# Computed formation energy, density and net spin moment per atom for crystals of space group Cm

Below are 6 crystals of space group Cm. The formation energy, density and net spin moment per atom in the table come from PBEsol calculations run in VASP.

```
crystal       formation energy (eV/atom)  density (g/cm³)  net moment per atom (μB)
TiAlIn2SbAs3                       -0.14              5.1                      0.12
CoCuSO                             -0.39              5.3                      0.00
MnHgS2                             -0.32              5.9                      0.00
CdCo3O4                            -0.70              6.1                      1.12
MnFe2CoB2                          -0.38              8.0                      0.83
Co2Ni                               0.00              9.4                      1.29
```

- There is a tendency for the net spin moment per atom to be larger where the density is higher.
- Compare MnHgS2 with TiAlIn2SbAs3: at 5.9 g/cm³ against 5.1 g/cm³, the density of MnHgS2 is higher, while its net spin moment per atom of 0.00 μB is smaller than the 0.12 μB of TiAlIn2SbAs3.
- Of all entries, Co2Ni has the highest density (9.4 g/cm³), while the density of TiAlIn2SbAs3 is lowest (5.1 g/cm³).

Keep in mind that these calculations say nothing about whether each crystal can be made. Some of them exist only on paper.